We used SIESTA 5.4.2 with LDA to calculate the band gap and effective electron mass of 7 crystals of space group Pnma. The table shows what came out. We did not relax the structures in this step. They had already been relaxed with PBEsol. Only the mean atomic mass is not a calculated result here. It follows from the formula alone.

```
crystal	band gap (eV)	electron mass (mₑ)	mean atomic mass (u)
CaCO3	4.0	1.0	20.02
CaF2	7.6	0.5	26.02
SrF2	7.0	0.5	41.87
NaLiTe	2.2	0.2	52.51
BaF2	6.9	0.4	58.44
LiAgTe	0.4	0.3	80.80
LiInTe	0.6	0.2	83.12
```

When we compare the mean atomic mass with the effective electron mass, we see that a higher mean atomic mass usually comes with a smaller effective electron mass. One case that goes against this is LiAgTe compared with NaLiTe. With a mean atomic mass of 80.80 u against 52.51 u, LiAgTe has the higher mean atomic mass, but its effective electron mass of 0.3 mₑ is larger than the 0.2 mₑ of NaLiTe. On average, the effective electron mass is 0.2 mₑ for the 3 crystals that contain tellurium and 0.6 mₑ for the rest.